The table lists the maximum atomic spin moment and distance to the site's neighbours of 13 cadmium-doped crystals, calculated with r2SCAN in VASP 6.6.1.

```
crystal    crystal structure                      defect  max. spin moment of an atom (μB)  mean distance to neighbours (Å)
TaAlCo2              Heusler  Cd-doped, cell of 32 atoms                              1.12                             2.65
SrLiTiH6               F-43m  Cd-doped, cell of 36 atoms                              1.01                             1.96
AlNi7                  Fm-3m  Cd-doped, cell of 32 atoms                              0.76                             2.56
Al2InN3                 P3m1  Cd-doped, cell of 36 atoms                              0.40                             2.24
NbAu3Te4               P-43m  Cd-doped, cell of 32 atoms                              0.39                             2.80
Na2SO4                  Fddd  Cd-doped, cell of 28 atoms                              0.39                             2.61
GaAl3N4                   Cm  Cd-doped, cell of 32 atoms                              0.23                             2.18
SiC              zinc blende  Cd-doped, cell of 54 atoms                              0.19                             2.16
BN               zinc blende  Cd-doped, cell of 54 atoms                              0.13                             1.94
ScAl3O6                   R3  Cd-doped, cell of 40 atoms                              0.12                             2.23
ScN              zinc blende  Cd-doped, cell of 32 atoms                              0.12                             2.27
Al2GaInS6                 R3  Cd-doped, cell of 30 atoms                              0.08                             2.66
NaNO3                   R-3c  Cd-doped, cell of 40 atoms                              0.08                             2.34
```

Sorting the crystals by maximum atomic spin moment reveals no clear pattern in the distance to the site's neighbours. The 5 crystals that contain nitrogen have a mean maximum atomic spin moment of 0.19 μB, the others one of 0.51 μB.